**Crystals of space group Cm and their calculated band gap and density**

For 11 crystals of space group Cm, I calculated the band gap and density with PBE, using VASP. The values are collected below. Volumes obtained with PBE tend to be slightly larger than measured ones, so the densities come out slightly low.

\begin{tabular}{lrr}
\hline
crystal & band gap (eV) & density (g/cm³) \\
\hline
Na2Sb2TeS3 & 0.865 & 4.061 \\
Pb4TeS3 & 0.598 & 7.355 \\
Zr2Ta4WC7 & 0.000 & 12.040 \\
B2PN & 0.000 & 2.824 \\
AlGaIn2Sb3As & 0.000 & 5.047 \\
ZrHfTi2Si8 & 0.000 & 5.274 \\
AlGa5PN5 & 0.000 & 5.107 \\
Si7Ge2Sn3C2 & 0.000 & 4.218 \\
Hg6TeSe3S2 & 0.000 & 7.281 \\
AlIn4AuAs5P & 0.000 & 5.534 \\
MnFePt & 0.000 & 12.737 \\
\hline
\end{tabular}

B2PN shows the lowest density (2.824 g/cm³), and MnFePt the highest (12.737 g/cm³). Comparing the density with the band gap across the table, no consistent relation emerges.